## Table of crystals that contain calcium with formation energy and band gap

We calculated the formation energy and band gap of 16 crystals that contain calcium. The method was rVV10. The calculations ran in the unnamed code. The column with the mean atomic mass needs no calculation. The formula determines it.

| crystal | structure | formation energy (eV/atom) | band gap (eV) | mean atomic mass (u) |
|---|---|---|---|---|
| CsCaLiF4 | P4/mmm | −3.166 | 4.08 | 36.6 |
| Ca2GeSnF8 | P4mm | −3.113 | 3.75 | 35.3 |
| SrCaZrSnO6 | F-43m | −2.872 | 3.62 | 43.4 |
| Ca2TiSnO6 | P4mm | −2.788 | 2.04 | 34.3 |
| Ca2NbBiO6 | Pmm2 | −2.514 | 1.45 | 47.8 |
| CaSnO2 | P4mm | −2.135 | 1.42 | 47.7 |
| Ca2TaBiO6 | Pmm2 | −2.563 | 1.41 | 56.6 |
| Ca2Al2Se5 | P-3m1 | −1.335 | 0.54 | 58.8 |
| CaAlSiH | P3m1 | −0.418 | 0.50 | 24.0 |
| Ca2LiOsO6 | Fm-3m | −2.179 | 0.00 | 37.3 |
| KCa2OsO6 | Fm-3m | −1.795 | 0.00 | 40.5 |
| Ca2Bi2Te5 | P-3m1 | −0.592 | 0.00 | 126.2 |
| NaCa2OsO6 | Fm-3m | −2.020 | 0.00 | 38.9 |
| Ca2CuOsO6 | Fm-3m | −1.814 | 0.00 | 43.0 |
| Ca2AgOsO6 | Fm-3m | −1.593 | 0.00 | 47.4 |
| Ca2TiRuO6 | P4/mmm | −2.612 | 0.00 | 32.5 |

The highest formation energy in the table belongs to CaAlSiH, at −0.418 eV/atom. The lowest belongs to CsCaLiF4, at −3.166 eV/atom. Compare the band gap with the formation energy. Where the band gap is larger, the formation energy tends to be lower. An exception is Ca2Al2Se5. Its band gap of 0.54 eV is larger than the 0.00 eV of Ca2LiOsO6. Its formation energy of −1.335 eV/atom is higher than the −2.179 eV/atom of Ca2LiOsO6. Take the 4 crystals that contain tin. Their formation energies average −2.727 eV/atom. The remaining crystals average −1.883 eV/atom.